## Young's modulus, maximum zone-centre phonon frequency without LO shift and longitudinal speed of sound for a set of crystals of three elements

This table holds calculated Young's modulus, maximum zone-centre phonon frequency without LO shift and longitudinal speed of sound for 18 crystals of three elements. The method is PET-OMat-S, the program UPET.

| crystal | Young's modulus (GPa) | max. phonon at Γ, no LO shift (cm⁻¹) | longitudinal speed of sound (km/s) |
|---|---|---|---|
| Si4GeC5 (I-4) | 402.47 | 825.9 | 10.67 |
| VAlC2 (R-3m) | 385.72 | 768.6 | 9.83 |
| NbWC (P3m1) | 312.04 | 642.8 | 5.88 |
| ZrNb3Si4 (Pm) | 255.66 | 433.2 | 7.04 |
| ZrWN (P3m1) | 236.48 | 546.2 | 5.48 |
| ScCo3P2 (P6/mmm) | 225.89 | 416.2 | 6.87 |
| HfNb3O8 (C2/m) | 219.95 | 666.3 | 7.02 |
| MnFe3Pd4 (I4/mmm) | 159.76 | 249.9 | 4.91 |
| Mn3SO6 (R3) | 152.20 | 695.3 | 6.72 |
| Mn2NiPd (P4/mmm) | 128.20 | 231.8 | 4.83 |
| Hf3Si3N8 (P-6) | 118.65 | 938.2 | 5.77 |
| Ti4PdSi (P-6m2) | 116.09 | 341.0 | 5.70 |
| Al3GaS6 (R3) | 114.08 | 381.9 | 6.88 |
| CoAuSn2 (P-3m1) | 98.75 | 208.6 | 3.74 |
| In5As2N3 (I-4m2) | 74.23 | 439.8 | 4.36 |
| Cd3Ni3S4 (Pm) | 40.62 | 405.4 | 3.69 |
| CaPbBi2 (P4/mmm) | 26.55 | 133.4 | 2.40 |
| ScAlSb2 (P3m1) | 25.74 | 287.0 | 3.72 |

In most cases, the crystals with the higher Young's modulus also have the higher longitudinal speed of sound. Against this tendency, ZrWN has a higher Young's modulus than Al3GaS6 (236.48 GPa against 114.08 GPa) and yet a lower longitudinal speed of sound (5.48 km/s against 6.88 km/s). Averaged over the 3 crystals that contain carbon, the Young's modulus is 366.74 GPa, against 132.86 GPa for the others. Si4GeC5 has the highest Young's modulus, 402.47 GPa, and ScAlSb2 the lowest, 25.74 GPa.